Maximum zone-centre phonon frequency without LO shift, bulk modulus, Young's modulus and longitudinal speed of sound of crystals of space group Pmn2_1

The table below lists the maximum zone-centre phonon frequency without LO shift, bulk modulus, Young's modulus and longitudinal speed of sound of 19 crystals of space group Pmn2_1, calculated with MACE-MPA-0 in MACE.

| crystal | max. phonon at Γ, no LO shift (cm⁻¹) | bulk modulus (GPa) | Young's modulus (GPa) | longitudinal speed of sound (km/s) |
|---|---|---|---|---|
| MnRuP2 | 379.3 | 189.5 | 263.99 | 6.73 |
| V2CoRuSi2 | 425.1 | 196.5 | 194.63 | 6.56 |
| ZrVN | 454.4 | 181.3 | 166.09 | 6.35 |
| NiPdSi2 | 380.2 | 159.3 | 175.42 | 6.03 |
| Mn2CoNiP2 | 404.4 | 130.1 | 220.22 | 5.95 |
| CoRuSiGe | 405.3 | 164.4 | 218.93 | 5.92 |
| NbIr2MoSi2 | 376.4 | 264.3 | 268.63 | 5.76 |
| Ni2SiGe | 354.8 | 147.6 | 166.63 | 5.74 |
| ZrTaIr2Si2 | 378.6 | 237.7 | 291.56 | 5.53 |
| TaIr2MoSi2 | 374.9 | 280.3 | 247.00 | 5.39 |
| Al2SbAs | 318.7 | 62.0 | 73.54 | 5.02 |
| OsTeSe | 228.2 | 150.4 | 194.63 | 4.92 |
| Pd2SiGe | 307.6 | 124.4 | 129.73 | 4.75 |
| FeTeSe | 241.5 | 79.6 | 161.47 | 4.70 |
| PdPtSiGe | 339.6 | 143.4 | 135.36 | 4.46 |
| Pt2SiGe | 354.9 | 170.6 | 146.00 | 4.36 |
| PdPtGe2 | 215.8 | 128.8 | 116.06 | 4.08 |
| HfNiGe2 | 245.1 | 103.0 | 87.06 | 3.86 |
| CuAgSb2Se4 | 204.1 | 30.7 | 32.69 | 2.86 |

Where a crystal has a higher longitudinal speed of sound than another, its maximum zone-centre phonon frequency without LO shift is in most cases higher as well. Exceptions exist, such as OsTeSe compared with Pt2SiGe. The longitudinal speed of sound of OsTeSe (4.92 km/s) is higher than that of Pt2SiGe (4.36 km/s), but its maximum zone-centre phonon frequency without LO shift (228.2 cm⁻¹) is lower than 354.9 cm⁻¹. When only the 3 crystals that contain ruthenium are considered, the mean longitudinal speed of sound is 6.40 km/s. The rest average 4.99 km/s.